**Computed band gaps of crystals of space group P2_1/c**

Calculated band gaps are given here for 14 crystals of space group P2_1/c. The method is HSE06@PBE, and the program is GPAW. These calculations start from structures relaxed with PBEsol. The mean atomic mass is taken from the formula, not from the calculations.

| crystal | mean atomic mass (u) | band gap (eV) |
|---|---|---|
| NbNO | 41 | 3.05 |
| HfSnO4 | 60 | 4.35 |
| BaPSe3 | 81 | 3.01 |
| RbHSO4 | 26 | 7.54 |
| YTaO4 | 56 | 4.65 |
| CsHSO4 | 33 | 7.54 |
| KHSO4 | 19 | 7.54 |
| BaSnO2 | 72 | 2.17 |
| SiPb2Se4 | 108 | 2.02 |
| BaGa2As2 | 85 | 1.77 |
| CsInSe3 | 97 | 2.31 |
| MgInPO5 | 31 | 4.65 |
| SrMgO4 | 29 | 4.91 |
| Cs3AlO3 | 68 | 4.18 |

In most pairs of crystals, the one with the higher mean atomic mass has the smaller band gap. The tendency fails for HfSnO4 and NbNO. The mean atomic mass is 60 u for HfSnO4 and 41 u for NbNO. The band gap is 4.35 eV for HfSnO4 and 3.05 eV for NbNO, so that of HfSnO4 is larger. Crystals that contain sulfur number 3. Their band gap averages 7.54 eV. The rest average 3.37 eV.